Density and volume per atom of crystals of space group P-3m1 that contain sulfur: calculated values

The following table covers 8 crystals of space group P-3m1 that contain sulfur. The density and volume per atom given there were calculated in the unnamed plane-wave code with PBE.

```
crystal,density (g/cm³),volume per atom (Å³)
Mg2S,2.1,21.0
Mg2S3,2.4,19.7
MgS,2.6,18.3
Zn3S5,3.9,18.8
Pd3PtS8,4.5,23.5
Si2Te4S,5.3,26.6
InCdS2,5.5,22.1
TlHg3S2,9.3,26.0
```

Crystals with a larger volume per atom tend, on the whole, to have a higher density as well. An exception can be seen in Mg2S, whose volume per atom (21.0 Å³) is larger than that of MgS (18.3 Å³), while its density (2.1 g/cm³) is lower than that of MgS (2.6 g/cm³). Density, in g/cm³, is 1.6605 times the mean atomic mass in u divided by the volume per atom in Å³. The volume per atom is largest for Si2Te4S and smallest for MgS, at 26.6 Å³ and 18.3 Å³.

The densities here are likely to be slightly too low, since PBE usually gives volumes somewhat larger than measured.